Effective electron mass, effective hole mass and band gap of crystals that contain tellurium

For 7 crystals that contain tellurium, the effective electron mass, effective hole mass and band gap were calculated with LDA in PySCF, and the table gathers the results. Before these calculations, the crystal structures were relaxed with r2SCAN+rVV10. One column stands apart: the mean atomic mass follows from the composition, not from the calculations. LDA tends to give band gaps that are smaller than the measured values.

| crystal | structure | electron mass (mₑ) | hole mass (mₑ) | band gap (eV) | mean atomic mass (u) |
|---|---|---|---|---|---|
| Mo4Te7Se | P3m1 | 0.779 | 1.378 | 0.40 | 113.0 |
| MoTe2 | P6_3/mmc | 0.514 | 1.305 | 0.74 | 117.0 |
| MoTeSe | P6_3mc | 0.556 | 1.028 | 0.66 | 100.8 |
| Ge4TeSe3 | P2_1/m | 0.221 | 0.461 | 0.60 | 81.9 |
| Ge2TeSe | Pmc2_1 | 0.235 | 0.399 | 0.51 | 88.0 |
| Pb4Bi4Te5Se5 | Pm | 0.149 | 0.223 | 0.53 | 149.9 |
| GeBi3SbTe7 | P3m1 | 0.128 | 0.120 | 0.41 | 142.9 |

Of all the crystals listed, Mo4Te7Se has the largest effective hole mass (1.378 mₑ) and GeBi3SbTe7 the smallest effective hole mass (0.120 mₑ). Sorting the table by effective hole mass reveals a broad trend: crystals with a larger effective hole mass mostly have a larger effective electron mass too. One pair that goes against it is MoTe2 and MoTeSe. Although MoTe2 has the larger effective hole mass, 1.305 mₑ compared with 1.028 mₑ, its effective electron mass of 0.514 mₑ is smaller than the 0.556 mₑ of MoTeSe. Splitting the table helps: the 3 entries that contain molybdenum average 1.237 mₑ in effective hole mass, the remaining ones 0.301 mₑ.